In this section we compare 7 crystals of four elements. With PBE in VASP, we calculate their maximum atomic spin moment and volume per atom, which the table lists. The column for mean atomic mass needs no calculation, since the formula alone determines it.

```
crystal      structure  max. spin moment of an atom (μB)  mean atomic mass (u)  volume per atom (Å³)
Sc3NiB2C2         C2/m                               0.0                 29.90                  12.1
MgGaFe6Ge5       P-6m2                               1.6                 60.94                  13.6
MnCoCuGe2         Pmma                               2.4                 64.54                  13.5
TaFePb2O6       P4/mmm                               3.5                 74.72                  13.1
Ti2V2Al7Pt4     I4/mmm                               1.6                 77.79                  16.0
ScMn6GaSn5       P-6m2                               2.4                 79.84                  17.0
Eu3LuCd2Hg2      P-4m2                               6.6                157.11                  28.3
```

Most crystals follow one pattern here: the higher the mean atomic mass, the larger the maximum atomic spin moment. The trend breaks for Ti2V2Al7Pt4 and MnCoCuGe2. Although the mean atomic mass of Ti2V2Al7Pt4 is higher (77.79 u, compared with 64.54 u for MnCoCuGe2), the maximum atomic spin moment of Ti2V2Al7Pt4 is smaller (1.6 μB, compared with 2.4 μB). The largest maximum atomic spin moment we find is that of Eu3LuCd2Hg2, 6.6 μB, and the smallest maximum atomic spin moment is that of Sc3NiB2C2, 0.0 μB. Compared with measurements, PBE usually predicts slightly larger volumes and therefore slightly lower densities.